### Defect formation energy and maximum shift of a host atom across tungsten vacancies

Below you'll find defect formation energy and maximum shift of a host atom for 11 tungsten vacancies. These are calculated values. I used MACE with MACE-MPA-0.

<table>
<tr><th>crystal</th><th>crystal structure</th><th>defect</th><th>defect formation energy (eV)</th><th>max. shift of a host atom (Å)</th></tr>
<tr><td>RuWN</td><td>P4/nmm</td><td>W vacancy, cell of 23 atoms</td><td>0.424</td><td>0.695</td></tr>
<tr><td>W2MoN3</td><td>P-6m2</td><td>W vacancy, +2% biaxial strain in the (0001) plane, cell of 23 atoms</td><td>-0.351</td><td>0.127</td></tr>
<tr><td>Nb2WCN2</td><td>Amm2</td><td>W vacancy, cell of 29 atoms</td><td>0.281</td><td>0.121</td></tr>
<tr><td>WSiGe</td><td>Cmmm</td><td>W vacancy (next to 4 Ge and 6 Si), cell of 35 atoms</td><td>2.335</td><td>0.111</td></tr>
<tr><td>WMoN2</td><td>P3m1</td><td>W vacancy (site 1 of 2), cell of 31 atoms</td><td>-0.097</td><td>0.101</td></tr>
<tr><td>W3MoSi8</td><td>P2/m</td><td>W vacancy (site 1 of 2), cell of 23 atoms</td><td>3.010</td><td>0.058</td></tr>
<tr><td>NbWMo2</td><td>Cmm2</td><td>W vacancy, cell of 35 atoms</td><td>3.743</td><td>0.043</td></tr>
<tr><td>W4MoSi10</td><td>Immm</td><td>W vacancy (site 1 of 2), cell of 29 atoms</td><td>3.064</td><td>0.041</td></tr>
<tr><td>Nb2W3</td><td>Fmmm</td><td>W vacancy (8-fold site), cell of 34 atoms</td><td>3.654</td><td>0.035</td></tr>
<tr><td>WMo</td><td>CsCl type</td><td>W vacancy, cell of 31 atoms</td><td>3.036</td><td>0.029</td></tr>
<tr><td>NbW2Mo2</td><td>I4mm</td><td>W vacancy (8-fold site), cell of 24 atoms</td><td>3.569</td><td>0.022</td></tr>
</table>

For maximum shift of a host atom, the W vacancy in RuWN is at the top with 0.695 Å. The W vacancy in NbW2Mo2 is at the bottom with 0.022 Å. Maximum shift of a host atom and defect formation energy tend to go opposite ways. Where the maximum shift of a host atom is larger, the defect formation energy is usually lower. The trend breaks for the W vacancy in NbWMo2 and the W vacancy in WMo. Their maximum shifts of a host atom are 0.043 Å and 0.029 Å, their defect formation energies 3.743 eV and 3.036 eV. So the W vacancy in NbWMo2 has the larger maximum shift of a host atom but a higher defect formation energy.

The energies are for neutral defects, with atoms exchanged with the pure elements.